Calculated formation energy, band gap and volume per atom for crystals that contain arsenic

Below are formation energy, band gap and volume per atom for 6 crystals that contain arsenic. All values come from PBEsol calculations run in GPAW 26.7.0. Band gaps calculated with PBEsol are usually smaller than measured ones.

| crystal | structure | formation energy (eV/atom) | band gap (eV) | volume per atom (Å³) |
|---|---|---|---|---|
| Sc4AsP3 | Pm-3m | -1.5197 | 0.000 | 18.54 |
| SrNi2As2 | I4/mmm | -0.6921 | 0.000 | 17.22 |
| SrInAs | P3m1 | -0.6920 | 0.366 | 29.08 |
| AlCdAsSe | R3m | -0.4933 | 1.032 | 25.11 |
| NbWAs2P2 | Cm | -0.4668 | 0.000 | 16.22 |
| K5AuAs2 | P6_3/mmc | -0.4243 | 0.393 | 33.52 |

For most crystals, the larger the band gap, the larger the volume per atom. The trend does not always hold. AlCdAsSe has a larger band gap than SrInAs (1.032 eV against 0.366 eV), yet its volume per atom is smaller: 25.11 Å³ compared with 29.08 Å³.